### Crystals with the rock-salt structure: minimum direct gaps

The table below lists the minimum direct gaps of 7 crystals with the rock-salt structure, which we calculate with PBE in FLEUR MaX-R8.1. We take the structures from an earlier relaxation with r2SCAN. Unlike the other values, the mean atomic mass follows directly from the formula.

```
crystal  minimum direct gap (eV)  mean atomic mass (u)
AgBr                         2.5                    94
PbSe                         0.4                   143
CaSe                         3.0                    60
KF                           6.3                    29
GeTe                         0.3                   100
AlN                          5.8                    20
BaS                          2.4                    85
```

The table places KF at one end of the minimum direct gap range, with 6.3 eV, and GeTe at the other, with 0.3 eV. Crystals with a higher mean atomic mass mostly have a smaller minimum direct gap. The tendency does not hold for AgBr and BaS. With 94 u against 85 u, AgBr has the higher mean atomic mass, yet its minimum direct gap (2.5 eV) is larger than that of BaS (2.4 eV).